### Maximum zone-centre phonon frequency without LO shift and Drude plasma energy across a set of crystals of space group I4mm that contain silicon

Each row of the table is one of 11 crystals of space group I4mm that contain silicon, and the columns give the maximum zone-centre phonon frequency without LO shift and Drude plasma energy. These values were obtained by calculation with PBEsol in the unnamed code.

| crystal | max. phonon at Γ, no LO shift (cm⁻¹) | Drude plasma energy (eV) |
|---|---|---|
| MoSiGe | 362 | 2.280 |
| WSiGe | 370 | 2.799 |
| HfWSi | 321 | 3.760 |
| ScIrSi3 | 460 | 3.890 |
| LaIrSi3 | 385 | 3.946 |
| LaRhSi3 | 368 | 4.118 |
| ZrHfSiN3 | 708 | 4.425 |
| VSiGe | 335 | 4.658 |
| BaAuSi2Ge | 293 | 4.925 |
| CdIrSi3 | 419 | 5.419 |
| LiLaSi3 | 499 | 5.739 |

For maximum zone-centre phonon frequency without LO shift and Drude plasma energy, this table shows no clear relation.